Results for crystals that contain antimony: minimum direct gap and effective electron mass

Calculated with rVV10 in VASP 6.6.1, the minimum direct gap and effective electron mass of 10 crystals that contain antimony are collected in the table below.

\begin{tabular}{lrr}
\hline
crystal & minimum direct gap (eV) & electron mass (mₑ) \\
\hline
InBi2SbS6 (R3m) & 0.604 & 0.221 \\
GeBiSb3S7 (P3m1) & 0.433 & 0.211 \\
Sc3GeSbS7 (P3m1) & 1.241 & 1.418 \\
ScGeSnSbSe5 (P3m1) & 0.716 & 0.543 \\
ScSbSe3 (R3m) & 0.819 & 0.425 \\
GeBi3SbTe7 (P3m1) & 0.311 & 0.118 \\
ScBiSb2Te6 (Cm) & 0.560 & 0.350 \\
ScGeSb3S7 (P3m1) & 0.681 & 0.257 \\
YGe2SbTe5 (P3m1) & 0.553 & 0.244 \\
GeBiSbTe4 (R-3m) & 0.378 & 0.100 \\
\hline
\end{tabular}

- Of all entries, Sc3GeSbS7 reaches the largest minimum direct gap (1.241 eV) and GeBi3SbTe7 the smallest (0.311 eV).
- The minimum direct gap and the effective electron mass mostly rise together across the table.
- The tendency fails for InBi2SbS6 and ScBiSb2Te6. Although InBi2SbS6 has the larger minimum direct gap, 0.604 eV against 0.560 eV, its effective electron mass of 0.221 mₑ is smaller than the 0.350 mₑ of ScBiSb2Te6.
- For the rest of the table the mean minimum direct gap is 0.456 eV, compared with 0.803 eV for the 5 crystals that contain scandium.